A table of density, band gap and c-axis lattice thermal conductivity at 300 K for crystals that contain sodium

For 7 crystals that contain sodium, we calculated the density, band gap and c-axis lattice thermal conductivity at 300 K using PBEsol as implemented in VASP 6.6.1, and the results are collected here. Mean atomic masses are taken from the chemical formulas rather than from the calculations.

```
crystal             density (g/cm³)  band gap (eV)  c-axis lattice thermal conductivity at 300 K (W/(m K))  mean atomic mass (u)
NaBO2 (I-42d)                 3.207          6.122                                                    8.89                 16.45
Na2CO3 (P6_3/mcm)             2.696          4.164                                                    4.39                 17.66
NaAlO2 (P4_12_12)             2.703          3.618                                                    6.21                 20.49
NaCoO2 (R-3m)                 5.100          0.824                                                   13.02                 28.48
NaSrP (P-62m)                 3.167          1.252                                                    3.18                 47.19
NaSrAs (P-62m)                3.876          0.868                                                    2.80                 61.84
NaLi2LaBi2 (P-3m1)            6.533          0.209                                                    2.31                 98.96
```

The c-axis lattice thermal conductivity at 300 K and the mean atomic mass broadly move in opposite directions: where the c-axis lattice thermal conductivity at 300 K is higher, the mean atomic mass is mostly lower. The trend does not hold for NaCoO2 and Na2CO3. Although NaCoO2 has the higher c-axis lattice thermal conductivity at 300 K (13.02 W/(m K) versus 4.39 W/(m K)), its mean atomic mass of 28.48 u is higher than the 17.66 u of Na2CO3. The 4 crystals that contain oxygen have a mean c-axis lattice thermal conductivity at 300 K of 8.13 W/(m K), compared with 2.76 W/(m K) for the rest. In this set, the c-axis lattice thermal conductivity at 300 K spans 2.31 W/(m K) (NaLi2LaBi2) to 13.02 W/(m K) (NaCoO2).